## Net spin moment per atom, elastic constant C12 and elastic constant C11 of crystals of space group Fm-3m

This table collects calculated values for 9 crystals of space group Fm-3m. The properties shown are net spin moment per atom, elastic constant C12 and elastic constant C11, and every value comes from PBE calculations in VASP.

| crystal | net moment per atom (μB) | C12 (GPa) | C11 (GPa) |
|---|---|---|---|
| Fe3Si | 1.255 | 181 | 284 |
| CoCu3 | 0.356 | 142 | 142 |
| Rb2CrHgF6 | 0.242 | −4 | 28 |
| Cs2ReCl6 | 0.333 | 6 | 14 |
| PrCd3 | 0.602 | 41 | 56 |
| Mn3Al | 0.749 | 134 | 228 |
| ZrVF6 | 0.375 | 13 | 210 |
| ZrNiF6 | 0.250 | 28 | 198 |
| TiNiF6 | 0.250 | 29 | 208 |

The net spin moment per atom spans a range from 0.242 μB for Rb2CrHgF6 up to 1.255 μB for Fe3Si. These are the smallest and largest values in the table. In this table, a higher elastic constant C12 mostly comes with a larger net spin moment per atom. We should read this as a tendency, since not every pair of crystals follows it. One exception is given by CoCu3 and PrCd3, with values of elastic constant C12 of 142 GPa and 41 GPa and values of net spin moment per atom of 0.356 μB and 0.602 μB. Here the crystal with the higher elastic constant C12, CoCu3, has the smaller net spin moment per atom. On average, the net spin moment per atom is 0.279 μB for the 4 crystals that contain fluorine and 0.659 μB for all the others.